# Crystals that contain gallium compared by Fermi velocity and volume per atom

This table holds Fermi velocity and volume per atom for 10 crystals that contain gallium. The values come from TPSS calculations in VASP. Unlike the other columns, the mean atomic mass follows directly from the formula.

| crystal | structure | mean atomic mass (u) | mean Fermi velocity (×10⁵ m/s) | volume per atom (Å³) |
|---|---|---|---|---|
| GaP | NiAs type | 50.35 | 7.264 | 17.113 |
| AlGaNi2 | Heusler | 53.52 | 7.241 | 11.875 |
| AlGaCo2 | Heusler | 53.64 | 2.766 | 11.434 |
| GaFe3 | Fm-3m | 59.31 | 2.636 | 11.564 |
| MnGaNi2 | Heusler | 60.51 | 4.246 | 11.811 |
| AlGaRu2 | Heusler | 74.71 | 4.982 | 13.473 |
| MnGaPd2 | Heusler | 84.38 | 6.525 | 14.474 |
| MgGaAgPt | F-43m | 99.24 | 10.292 | 16.249 |
| LiGaAuPt | F-43m | 117.18 | 10.104 | 15.283 |
| MnGaPt2 | Heusler | 128.71 | 6.378 | 14.722 |

The volume per atom tends to be larger where the Fermi velocity is higher. One exception: AlGaNi2 has a higher Fermi velocity than MnGaPt2 (7.241 ×10⁵ m/s against 6.378 ×10⁵ m/s), while its volume per atom is smaller (11.875 Å³ against 14.722 Å³). The Fermi velocity averages 8.925 ×10⁵ m/s over the 3 crystals that contain platinum and 5.094 ×10⁵ m/s over all others.